We look at 14 crystals that contain oxygen in this table. The mean nearest-neighbour distance, longitudinal speed of sound and bulk modulus were calculated with PBEsol, using the unnamed code.

| crystal | mean nearest-neighbour distance (Å) | longitudinal speed of sound (km/s) | bulk modulus (GPa) |
|---|---|---|---|
| Y3InO (Pm-3m) | 2.5555 | 5.1 | 90 |
| Ba4CaO5 (I4/m) | 2.5429 | 4.7 | 78 |
| Cs3KTl4O4 (P1) | 2.5083 | 2.2 | 20 |
| Lu3YO6 (Pm) | 2.2095 | 4.9 | 159 |
| Ba2TaAlO6 (P4/mmm) | 2.1250 | 6.5 | 172 |
| Sr3Cu2PbO6 (P-1) | 2.1205 | 5.1 | 107 |
| Mg4ZnO5 (Immm) | 2.1042 | 8.5 | 163 |
| HfSnO4 (Pmn2_1) | 2.0705 | 6.4 | 206 |
| K3W4O12 (Im-3m) | 2.0685 | 7.4 | 228 |
| RbLiTaNbO6 (R3m) | 1.9973 | 5.8 | 140 |
| MgZn2O3 (P6_3mc) | 1.9708 | 6.4 | 136 |
| IrWO4 (I4_1md) | 1.9620 | 5.9 | 276 |
| Na4WMoO8 (F-43m) | 1.9528 | 4.7 | 55 |
| AlIn2Cu3O6 (C2/m) | 1.8953 | 5.9 | 149 |

Mg4ZnO5 has the highest longitudinal speed of sound in the table, at 8.5 km/s. Cs3KTl4O4 has the lowest longitudinal speed of sound, at 2.2 km/s. Compare the longitudinal speed of sound with the bulk modulus. On the whole, a higher longitudinal speed of sound comes with a higher bulk modulus.

Mg4ZnO5 and IrWO4 break the pattern. Mg4ZnO5 has the higher longitudinal speed of sound, at 8.5 km/s against 5.9 km/s. Its bulk modulus, 163 GPa, is lower than the 276 GPa of IrWO4. The longitudinal speed of sound of RbLiTaNbO6 is 5.8 km/s, that of IrWO4 is 5.9 km/s. These are close. Yet the bulk modulus is 140 GPa for RbLiTaNbO6 and 276 GPa for IrWO4.